Films that contain tungsten: surface energy and mean nearest-neighbour distance

We ran PET-OMat-S in UPET 0.3.1 on 7 films that contain tungsten. What came out is the surface energy and mean nearest-neighbour distance you see in the table.

```
crystal         crystal structure    film  surface energy (J/m²)  mean nearest-neighbour distance (Å)
WMoSi2Ge2(110)               P4mm   4.6 Å                    1.7                                2.533
WSiC2(11-20)                  R3m   7.7 Å                    1.9                                1.893
CoWP(010)                    Pnma   3.8 Å                    2.3                                2.312
TaWMo(010)                   Fmm2  11.5 Å                    2.8                                2.725
NbW3(010)                    Cmmm   4.5 Å                    2.8                                2.619
WMo(001)                     Imma  13.5 Å                    3.0                                2.692
NbW2(001)                  I4/mmm  19.4 Å                    4.2                                2.736
```

Now compare the surface energy with the mean nearest-neighbour distance. A higher surface energy mostly comes with a larger mean nearest-neighbour distance. Here's an exception. The surface energy of WSiC2(11-20), 1.9 J/m², is higher than the 1.7 J/m² of WMoSi2Ge2(110). Even so, the mean nearest-neighbour distance of WSiC2(11-20) is smaller: 1.893 Å, where WMoSi2Ge2(110) has 2.533 Å. The surface energy runs from 1.7 J/m² for WMoSi2Ge2(110) up to 4.2 J/m² for NbW2(001).